The table lists the elastic constant C12, Young's modulus and mean nearest-neighbour distance of 12 crystals that contain mercury. All values were calculated with PBEsol in VASP 6.6.1.

\begin{tabular}{lrrrr}
\hline
crystal & structure & C12 (GPa) & Young's modulus (GPa) & mean nearest-neighbour distance (Å) \\
\hline
Hg2Pb & P6/mmm & 61.34 & 17.99 & 3.082 \\
Cd4HgTe5 & R3m & 32.30 & 37.99 & 2.813 \\
Hg3Te2Se & I-4m2 & 26.77 & 37.50 & 2.752 \\
CdHg2Te2S & P3m1 & 35.08 & 37.29 & 2.674 \\
Hg5TeSeS3 & R3m & 46.03 & 38.69 & 2.592 \\
HgP2 & P6\_3/mmc & 24.14 & 45.00 & 2.573 \\
Hg3SeS2 & P3m1 & 45.84 & 41.64 & 2.566 \\
Mg3HgTe2S2 & P3m1 & 37.54 & 37.50 & 2.565 \\
GaHgSbSe & R3m & 32.73 & 59.75 & 2.557 \\
ZnHg2S3 & I-4m2 & 38.97 & 54.87 & 2.443 \\
Be2HgS3 & P3m1 & 44.39 & 98.59 & 2.146 \\
Ta2Hg2O7 & Fd-3m & 122.75 & 199.16 & 2.054 \\
\hline
\end{tabular}

The highest Young's modulus belongs to Ta2Hg2O7, at 199.16 GPa. The lowest Young's modulus belongs to Hg2Pb, at 17.99 GPa. In most cases a higher Young's modulus goes with a smaller mean nearest-neighbour distance. This is a tendency, not a law. Compare Hg5TeSeS3 and Mg3HgTe2S2. The Young's modulus of Hg5TeSeS3 is higher: 38.69 GPa against 37.50 GPa. But its mean nearest-neighbour distance is larger: 2.592 Å against 2.565 Å.